**Table of change in volume per atom, substitution energy and distance to the site's neighbours for point defects in crystals that contain magnesium**

We calculated change in volume per atom, substitution energy and distance to the site's neighbours for 7 point defects in crystals that contain magnesium. The method was PET-MAD-S 1.6. The program was UPET. The results are listed below.

| crystal | crystal structure | defect | change in volume (%) | substitution energy (eV) | mean distance to neighbours (Å) |
|---|---|---|---|---|---|
| MgZnO2 | P3m1 | Sb-doped, cell of 32 atoms | 2.89 | 6.0 | 2.1617 |
| MgCdSi2As4 | I-4 | Sn-doped, cell of 40 atoms | 1.50 | 1.7 | 2.6456 |
| MgRuSn4 | I4/mcm | Cd-doped, cell of 24 atoms | 0.77 | 0.9 | 3.0002 |
| Mg2Pb | antifluorite | In-doped, cell of 24 atoms | 1.58 | 0.8 | 3.0374 |
| Mg2Ag | I4/mmm | Sn-doped, cell of 27 atoms | 0.90 | 0.1 | 3.1914 |
| Mg2Hg2SeS3 | Fmm2 | Br-doped, cell of 32 atoms | 1.65 | -0.2 | 2.8765 |
| CaMg2 | P6_3/mmc | La-doped, cell of 36 atoms | -0.41 | -0.2 | 3.6740 |

The distance to the site's neighbours ranges from 2.1617 Å for Sb-doped MgZnO2 to 3.6740 Å for La-doped CaMg2. Where the distance to the site's neighbours is larger, the change in volume per atom is usually smaller. Compare In-doped Mg2Pb with Sn-doped MgCdSi2As4. The distance to the site's neighbours of In-doped Mg2Pb, 3.0374 Å, is larger than the 2.6456 Å of Sn-doped MgCdSi2As4. The change in volume per atom of In-doped Mg2Pb, 1.58 %, is larger than the 1.50 % of Sn-doped MgCdSi2As4. This goes against the tendency. The defects carry no charge. Atoms added or removed are taken from or given to the pure elements.